Computed effective electron mass and mean nearest-neighbour distance across crystals of three elements

Calculations with PBE in GPAW gave the effective electron mass and mean nearest-neighbour distance shown here. The set covers 13 crystals of three elements.

```
crystal	structure	electron mass (mₑ)	mean nearest-neighbour distance (Å)
KNa2S3	Amm2	0.5	2.5663
Cu2PbO2	C2/c	0.4	1.9600
Li2CN2	I4/mmm	0.8	1.5782
MgHgS2	R3m	0.1	2.5013
ZrPtGe	half-Heusler	1.1	2.6829
Ge2SnN4	R3m	0.1	2.0033
Si9SnC2	P3	0.3	2.0195
SiTeO4	Cmmm	1.0	1.8851
K6SO5	P31m	0.7	2.1754
Hf2GeN4	P2_1/m	0.4	1.9649
RbBiS2	R-3m	0.2	2.9958
MgPbSe2	R3m	0.5	2.6926
SrZrO3	Amm2	0.7	2.1722
```

Plotted against the effective electron mass, the mean nearest-neighbour distance shows no clear pattern.